Selenium-doped crystals and their distance to the site's neighbours and substitution energy

The table contains 13 selenium-doped crystals. For each crystal it shows the distance to the site's neighbours and substitution energy, calculated with PET-OMat-S+D3(BJ) in UPET.

| crystal | crystal structure | defect | mean distance to neighbours (Å) | substitution energy (eV) |
|---|---|---|---|---|
| SiO2 | P4_2/mnm | Se-doped, cell of 24 atoms | 1.966 | 8.516 |
| BeCl2 | Ibam | Se-doped, cell of 30 atoms | 2.172 | 3.038 |
| AgI | wurtzite | Se-doped, cell of 36 atoms | 2.529 | 1.134 |
| AlGa2As3 | Imm2 | Se-doped, −1% biaxial strain in the (001) plane, cell of 30 atoms | 2.546 | -0.175 |
| Al3Sb2As | P3m1 | Se-doped, cell of 36 atoms | 2.560 | -0.747 |
| Ta2Nb2AsP3 | C2 | Se-doped, cell of 32 atoms | 2.579 | -0.160 |
| MgTe | R3m | Se-doped, cell of 42 atoms | 2.596 | -0.755 |
| SbSI | Pnma | Se-doped, cell of 24 atoms | 2.737 | 1.296 |
| In4As3P | P-43m | Se-doped, cell of 32 atoms | 2.764 | -0.579 |
| CaCl2 | Pnnm | Se-doped, cell of 24 atoms | 2.874 | 3.352 |
| As2Te3 | – | Se-doped, sheet, cell of 30 atoms | 2.881 | 0.710 |
| ZrGeTe | P4/nmm | Se-doped, cell of 24 atoms | 3.164 | -0.553 |
| KCl | rock salt | Se-doped, cell of 32 atoms | 3.174 | 3.474 |

Se-doped KCl has the largest distance to the site's neighbours, 3.174 Å. Se-doped SiO2 has the smallest, 1.966 Å. For these crystals, the substitution energy and the distance to the site's neighbours are not related in any obvious way.

The energies below describe neutral defects. Any atom added or removed is exchanged with the pure element.